# Calculated minimum direct gap and effective hole mass for crystals of space group P6_3mc

Calculations with LDA in SIESTA gave the minimum direct gap and effective hole mass of 9 crystals of space group P6_3mc shown in the table. The calculations use structures previously relaxed with PBEsol. Mean atomic masses are obtained from the formulas and are independent of the calculations.

```
crystal,minimum direct gap (eV),mean atomic mass (u),hole mass (mₑ)
Al2BN3,4.81,18,0.796
Sc2BN3,2.80,24,2.527
NaTlO,1.50,81,1.523
Si2PbC3,1.49,50,0.518
MgZn3Te4,1.46,91,0.264
Zn3PbTe4,1.13,114,0.541
Zn3CdTe4,1.09,102,0.200
Zn3HgTe4,0.74,113,0.152
In2BN3,0.56,47,0.236
```

Minimum direct gap and effective hole mass tend to rise together across the table. Al2BN3 departs from the tendency relative to Sc2BN3: minimum direct gap 4.81 eV against 2.80 eV, effective hole mass 0.796 mₑ against 2.527 mₑ. Its effective hole mass is thus smaller although its minimum direct gap is larger.

Of all entries, Sc2BN3 has the largest effective hole mass, at 2.527 mₑ, and Zn3HgTe4 the smallest, at 0.152 mₑ. For NaTlO and Si2PbC3, minimum direct gap is nearly the same, 1.50 eV and 1.49 eV. Effective hole mass, at 1.523 mₑ and 0.518 mₑ, is clearly different. The 4 crystals that contain tellurium have a mean effective hole mass of 0.289 mₑ. For the others, the mean is 1.120 mₑ.